## Density and volume per atom of crystals that contain lanthanum

The table below lists the density and volume per atom of 14 crystals that contain lanthanum, which I calculated with r2SCAN in VASP 6.6.1. Mean atomic masses are taken from the formulas, not from the calculations.

| crystal | density (g/cm³) | mean atomic mass (u) | volume per atom (Å³) |
|---|---|---|---|
| La2InCu2 (P4/mbm) | 7.107 | 104 | 24.288 |
| La2HfTiO7 (Imma) | 6.895 | 56 | 13.489 |
| LaYTaNbO8 (C2) | 6.665 | 52 | 13.072 |
| LaTaSe4 (Cmc2_1) | 6.595 | 106 | 26.677 |
| La3YN4 (Pm-3m) | 6.585 | 70 | 17.703 |
| LaFe2P2 (I4/mmm) | 6.568 | 63 | 15.804 |
| LaSb2As3 (P-6m2) | 6.351 | 101 | 26.459 |
| LaYO3 (P-3m1) | 6.130 | 55 | 14.943 |
| La2AsN (P4/nmm) | 6.100 | 92 | 24.958 |
| LaGaBi2Br3 (P4/mmm) | 6.000 | 124 | 34.250 |
| LaLuB12 (Fm-3m) | 5.296 | 32 | 9.934 |
| LaScP2 (P4/mmm) | 4.291 | 61 | 23.779 |
| LaMgNi2S6 (Fm-3m) | 4.283 | 47 | 18.335 |
| CsLaS2 (R-3m) | 4.242 | 84 | 32.873 |

In general, a larger volume per atom goes with a higher mean atomic mass in this set, with some exceptions. An example against the trend: LaMgNi2S6 has a larger volume per atom than La2HfTiO7, 18.335 Å³ compared with 13.489 Å³, and still a lower mean atomic mass, 47 u compared with 56 u.

These calculations do not show whether all of these crystals can be made. Some of them exist only on paper.